Consider 10 crystals that contain scandium. For each of them, Debye temperature and linear thermal expansion coefficient at 300 K were calculated with PET-OMAD-S, using UPET, and the results are collected in the table.

```
crystal    structure  elastic Debye temperature (K)  linear thermal expansion at 300 K (×10⁻⁶/K)
Cs2NaScF6      Fm-3m                            279                                         34.0
Sc4Cu3Ag       Im-3m                            333                                         14.4
Sc2Al5Rh      I4/mmm                            532                                         12.5
Sc4Cu3Ru       Im-3m                            360                                         12.4
ScGaInN3        P3m1                            553                                         10.8
Y2ScAlN4        R-3m                            650                                         10.8
ScAlGaN3        P3m1                            803                                          8.9
ScAl3N4        Pm-3m                           1083                                          7.4
YScB4           Pmmm                            871                                          6.7
ScInN2         I-42d                            389                                          3.2
```

Of all entries, Cs2NaScF6 shows the largest linear thermal expansion coefficient at 300 K (34.0 ×10⁻⁶/K), while ScInN2 shows the smallest (3.2 ×10⁻⁶/K). Debye temperature and linear thermal expansion coefficient at 300 K tend to move in opposite directions here, a higher Debye temperature mostly coming with a smaller linear thermal expansion coefficient at 300 K. Y2ScAlN4 runs against this trend. Its Debye temperature is higher than that of ScInN2 (650 K against 389 K), yet its linear thermal expansion coefficient at 300 K is larger (10.8 ×10⁻⁶/K against 3.2 ×10⁻⁶/K). If only the 5 crystals that contain nitrogen are taken, the mean linear thermal expansion coefficient at 300 K is 8.2 ×10⁻⁶/K. Without them it is 16.0 ×10⁻⁶/K.